### Rhodium-doped crystals, calculated maximum atomic spin moment and gap between filled and empty levels

We calculated the maximum atomic spin moment and gap between filled and empty levels of 8 rhodium-doped crystals with PBEsol, using VASP 6.6.1. The results are collected in the table.

```
crystal  crystal structure                      defect  max. spin moment of an atom (μB)  gap between filled and empty levels (eV)
Cs2PtC2              P-3m1  Rh-doped, cell of 30 atoms                              0.54                                      0.00
BaTiO3                 R3m  Rh-doped, cell of 35 atoms                              0.52                                      0.00
ZnO               wurtzite  Rh-doped, cell of 36 atoms                              2.06                                      0.00
HfO2                P2_1/c  Rh-doped, cell of 24 atoms                              0.58                                      0.05
ZnS                 P6_3mc  Rh-doped, cell of 36 atoms                              1.57                                      0.17
HfSiO4            I4_1/amd  Rh-doped, cell of 48 atoms                              0.56                                      0.25
Si2N2O              Cmc2_1  Rh-doped, cell of 30 atoms                              0.51                                      0.52
BiFeO3                 R3c  Rh-doped, cell of 40 atoms                              3.60                                      0.65
```

Across the table, the gap between filled and empty levels gave no clear indication of the maximum atomic spin moment.